The following table gives density of states near the Fermi level and work function for 6 films that contain tungsten. These are calculated values, obtained with VASP at the rev-vdW-DF2 level. All structures were first relaxed at the PBE level.

```
crystal          crystal structure    film  DOS within 0.2 eV of the Fermi level (states/eV per atom)  work function (eV)
CoWP(100)                     Pnma  11.6 Å                                                      0.785               5.170
WP2(100)                      C2/m  11.2 Å                                                      0.476               4.898
W2MoSi3Ge3(010)                 Cm   9.3 Å                                                      0.616               4.650
VW3Si8(010)                   Immm  11.8 Å                                                      0.569               4.622
W3Si4Ge2(010)                 Fmm2  13.9 Å                                                      0.562               4.590
WMo(100)                      Cmmm   4.8 Å                                                      1.977               4.399
```

The highest density of states near the Fermi level belongs to WMo(100) (1.977 states/eV per atom) and the lowest to WP2(100) (0.476 states/eV per atom). For this set of crystals, knowing the work function gives little guide to the density of states near the Fermi level. Splitting the table, the 3 crystals that contain silicon give a mean density of states near the Fermi level of 0.582 states/eV per atom and the others 1.079 states/eV per atom.